For 21 crystals of three elements, we calculated the volume per atom and formation energy with PBEsol, using GPAW. The results are collected in the table below. We include the mean atomic mass for reference. It is obtained from the formula, not computed.

```
crystal	mean atomic mass (u)	volume per atom (Å³)	formation energy (eV/atom)
AgHgH3 (cubic perovskite)	62.30	11.5	0.6487
HfSiGe2 (P-4m2)	87.96	24.5	0.4148
KZn9Co2 (P6/mmm)	62.12	17.0	0.1012
Cu2AgSn (F-43m)	88.42	15.5	0.0969
Ta3W4Mo (Pm)	171.77	16.6	0.0940
Cd3Os4Si3 (C2/m)	118.24	14.9	0.0556
TaNi6W (P-6m2)	89.62	11.7	-0.2226
Al2GaTe3 (C2/m)	84.41	24.5	-0.2549
Ni3Pb2S2 (R-3m)	93.51	17.1	-0.3805
PdPbS2 (Imma)	94.44	21.4	-0.4277
FeRhSi (P-62m)	62.28	12.9	-0.4723
In2CdSe4 (I-4)	93.99	28.0	-0.5419
Ca3GeP (Pm-3m)	44.77	30.3	-0.5788
LiGaTe2 (I-42d)	82.97	29.4	-0.5821
Cd3Se2S (Imm2)	87.87	26.8	-0.5872
NaPt2S3 (R-3m)	84.89	20.3	-0.6418
FeCoSi2 (P2_1)	42.74	10.8	-0.6551
ZnGa2S4 (Ama2)	47.58	20.7	-0.7367
Zn3CdS4 (Pm)	54.60	20.5	-0.7650
TaMoN2 (Imm2)	76.23	10.3	-0.9439
CsRbCl2 (P-3m1)	72.32	37.6	-1.9839
```

At the top end of the volume per atom values sits CsRbCl2 with 37.6 Å³. At the bottom end is TaMoN2 with 10.3 Å³. We find no clear relation between the formation energy and the volume per atom in this table. Of the crystals listed, 3 contain tantalum. Their volume per atom averages 12.9 Å³, against 21.3 Å³ for the remaining ones.